**Longitudinal speed of sound, maximum zone-centre phonon frequency without LO shift and volume per atom of crystals of four elements**

The table lists the longitudinal speed of sound, maximum zone-centre phonon frequency without LO shift and volume per atom of 10 crystals of four elements, calculated with PET-OMat-S+D3(BJ) in UPET. The column for mean atomic mass is derived from the formula, not from the calculations.

```
crystal,longitudinal speed of sound (km/s),"max. phonon at Γ, no LO shift (cm⁻¹)",mean atomic mass (u),volume per atom (Å³)
Sb2TeSeS (C2/m),3.0,215,96,27.42
Mg3Cd3Te4S2 (Pm),3.6,360,82,30.13
K2MgSnF6 (C2/m),4.5,453,34,15.67
K2InAgF6 (Fm-3m),3.9,495,41,17.80
K2GaAgF6 (Fm-3m),4.2,526,37,15.90
AlGa4InN6 (R3),7.2,704,42,11.94
LaScB2S6 (R-3),5.2,828,40,21.50
HfTi2VO8 (Cm),6.9,868,38,12.64
V2WMoO10 (P-4),3.8,964,39,13.62
Sr2P2CCl2 (C2/m),3.9,1309,46,26.49
```

Across the table, the longitudinal speed of sound spans from 3.0 km/s for Sb2TeSeS up to 7.2 km/s for AlGa4InN6. Crystals with a larger volume per atom tend to have a lower longitudinal speed of sound. The tendency does not hold for LaScB2S6 and V2WMoO10. Although LaScB2S6 has a larger volume per atom, 21.50 Å³ compared with 13.62 Å³, its longitudinal speed of sound of 5.2 km/s is higher than the 3.8 km/s of V2WMoO10.